**Films that contain oxygen: electron affinity and ionisation energy**

For 6 films that contain oxygen, the electron affinity and ionisation energy were obtained from rev-vdW-DF2 calculations carried out with CP2K, and the results are collected in the following table.

\begin{tabular}{lrrrr}
\hline
crystal & crystal structure & film & electron affinity (eV) & ionisation energy (eV) \\
\hline
Sr2PdO3(001) & Immm & 6.4 Å & 2.892 & 3.143 \\
MgO(110) & rock salt & 7.4 Å & 3.141 & 4.783 \\
GePbO4(010) & – & 10 Å, O at the surface & 7.265 & 7.324 \\
LaYO3(11-20) & P3m1 & 7.6 Å & 1.704 & 4.292 \\
ZrHfO4(100) & Cmmm & 10.4 Å & 4.755 & 7.230 \\
HfO2(100) & – & 7 Å, O at the surface & 2.353 & 6.167 \\
\hline
\end{tabular}

A higher ionisation energy is usually accompanied by a larger electron affinity in this table. Not every pair follows the trend. LaYO3(11-20), whose ionisation energy is higher than that of Sr2PdO3(001) (4.292 eV versus 3.143 eV), has an electron affinity of 1.704 eV, which is smaller than the 2.892 eV found for Sr2PdO3(001).